This section collects minimum direct gap and ionisation energy for 6 films that contain phosphorus. The values are results of r2SCAN+D3(BJ) calculations carried out with GPAW 26.7.0. The crystal structures used here had been relaxed beforehand with r2SCAN.

```
crystal	crystal structure	film	minimum direct gap (eV)	ionisation energy (eV)
Al3As2P(11-20)	P3m1	4.0 Å	2.574	6.07
AlP(10-10)	wurtzite	6.7 Å	2.607	6.00
BP(110)	zinc blende	6.4 Å	1.804	5.96
AlGaInP3(010)	Cm	3.9 Å	2.475	5.94
AlGa2As2P(010)	Imm2	7.9 Å	1.797	5.48
AlGaPN(11-20)	P3m1	8.7 Å	1.099	5.19
```

There is a general tendency for the minimum direct gap to be larger in crystals whose ionisation energy is higher. An exception is found in Al3As2P(11-20) and AlP(10-10). The ionisation energy is 6.07 eV for Al3As2P(11-20) and 6.00 eV for AlP(10-10), so Al3As2P(11-20) has the higher ionisation energy, while its minimum direct gap, 2.574 eV, is smaller than that of AlP(10-10), 2.607 eV. Among the entries, 3 contain gallium. Their mean minimum direct gap is 1.790 eV, compared with 2.328 eV for the rest.